# Calculated defect formation energy, maximum shift of a host atom and outward shift of the neighbours of point defects in crystals that contain bromine

We calculate the defect formation energy, maximum shift of a host atom and outward shift of the neighbours of 10 point defects in crystals that contain bromine with rVV10, using the unnamed plane-wave code, and collect the results in the table below.

```
crystal	crystal structure	defect	defect formation energy (eV)	max. shift of a host atom (Å)	mean outward shift of neighbours (Å)
Mg2FeBr5Cl	P3m1	Mg vacancy (next to 6 Br), cell of 35 atoms	5.7	0.087	0.0
FeBr3	R-3	Fe vacancy, −2.4% biaxial strain in the (0001) plane, cell of 31 atoms	3.3	0.231	0.0
BiBrO	P4/nmm	Br vacancy, cell of 23 atoms	3.2	0.051	0.0
Mo2SBr2	Cmcm	S vacancy (4-fold site), cell of 29 atoms	3.1	0.173	0.0
CrSBr	Pmmn	S vacancy, cell of 35 atoms	3.0	0.154	0.1
PbBr2	P3m1	Br vacancy (site 2 of 6), cell of 35 atoms	3.0	0.349	-0.2
Ru2Br3Cl3	Amm2	Cl vacancy (site 1 of 2), cell of 31 atoms	2.6	0.167	0.1
ThCa2HfBr12	Pmm2	Br vacancy (site 1 of 8), cell of 31 atoms	2.6	0.247	0.2
GaNiS2Br2	Pmm2	Ni vacancy, cell of 23 atoms	2.2	0.461	0.2
In2Bi2As3Br3	–	Br vacancy (site 3 of 3), sheet, cell of 19 atoms	1.7	1.573	-1.1
```

The Br vacancy in In2Bi2As3Br3 has the largest maximum shift of a host atom in the table, 1.573 Å, and the Br vacancy in BiBrO has the smallest, 0.051 Å. Sort the table by maximum shift of a host atom, and the defect formation energy mostly decreases along it. Compare the Fe vacancy in FeBr3 and the S vacancy in CrSBr: the maximum shift of a host atom is 0.231 Å for the Fe vacancy in FeBr3 and 0.154 Å for the S vacancy in CrSBr, while the defect formation energy is 3.3 eV and 3.0 eV. So the Fe vacancy in FeBr3 has the larger maximum shift of a host atom but a higher defect formation energy. Each defect carries no charge. Atoms that enter or leave the crystal come from or go to the pure elements.